Table: formation energy and mean nearest-neighbour distance of crystals of space group Cm

Listed below are the formation energy and mean nearest-neighbour distance of 11 crystals of space group Cm, as calculated with PBEsol in GPAW.

```
crystal,formation energy (eV/atom),mean nearest-neighbour distance (Å)
Hg2SeS,-0.22,2.583
In3AsP2,-0.21,2.555
Al4Ga2Sb3As3,-0.23,2.510
Li3Fe3Se4,-0.42,2.461
Si3GeSn2,0.11,2.459
Pt4Si3Ge,-0.66,2.433
Ge9Sn2C,0.20,2.310
Al2B3As5,-0.02,2.152
Si11Ge3C2,0.22,2.146
TiSiSb2O,-0.72,2.092
MgZn3O4,-1.76,1.968
```

For these crystals, the formation energy and the mean nearest-neighbour distance appear to be unrelated. The mean nearest-neighbour distance is largest for Hg2SeS (2.583 Å) and smallest for MgZn3O4 (1.968 Å).